### Crystals that contain calcium compared by minimum direct gap, density and volume per atom

I calculated the minimum direct gap, density and volume per atom for 7 crystals that contain calcium with r2SCAN, using VASP, and put the results in the table below.

```
crystal          structure  minimum direct gap (eV)  density (g/cm³)  volume per atom (Å³)
Ca2Si                 Pnma                     0.54              2.2                  27.6
CaLiN                 Pnma                     1.90              2.4                  14.2
CaCdO2              P4/nmm                     2.13              5.7                  13.5
Ca3PbSe4              Pmmm                     2.38              4.9                  27.2
CaTiN2               I-42d                     3.05              3.4                  14.4
Ca2MgWO6             Fm-3m                     3.26              5.4                  11.8
CaSnO3    cubic perovskite                     3.58              5.3                  13.0
```

Ca2Si has the largest volume per atom in the table (27.6 Å³), and Ca2MgWO6 has the smallest volume per atom (11.8 Å³). The density and the volume per atom tend to move in opposite directions here. Where the density is higher, the volume per atom is usually smaller. One exception is Ca3PbSe4 compared with CaLiN: the density of Ca3PbSe4 is higher (4.9 g/cm³ against 2.4 g/cm³), but its volume per atom is larger, at 27.2 Å³ against 14.2 Å³. For Ca3PbSe4 the volume per atom is larger than for CaLiN, but the mean atomic mass is higher as well (80.41 u against 20.34 u). Density is the ratio of the two, and here the mass wins, so Ca3PbSe4 ends up denser.